Calculations with PBE in GPAW gave the minimum direct gaps of 10 crystals of three elements. The table shows the results. The geometries come from an earlier relaxation with LDA. Unlike the other columns, the mean atomic mass is not computed. It is fixed by the formula.

```
crystal,mean atomic mass (u),minimum direct gap (eV)
ZrHfSe4 (Pmmn),97.6,0.22
Zn4TeSe3 (Cm),78.3,1.04
CsLaO2 (P4mm),76.0,1.37
LuTaO4 (P-4m2),70.0,2.65
Al3Sb2As (Imm2),66.6,1.13
ZrHfS4 (Pmmn),66.3,0.76
YTaO4 (I-4m2),55.6,3.14
ZrHfO4 (Pc),55.6,4.10
SnAs2O7 (P2_1/c),38.1,2.19
Rb2Cr2O7 (C2/c),35.2,2.74
```

The smallest minimum direct gap belongs to ZrHfSe4 (0.22 eV). The largest belongs to ZrHfO4 (4.10 eV). There is an inverse trend between the mean atomic mass and the minimum direct gap. Crystals with a higher mean atomic mass mostly show a smaller minimum direct gap. CsLaO2 and ZrHfS4 break the pattern. The mean atomic mass is 76.0 u for CsLaO2 and 66.3 u for ZrHfS4. The minimum direct gap is 1.37 eV for CsLaO2 and 0.76 eV for ZrHfS4, so that of CsLaO2 is larger.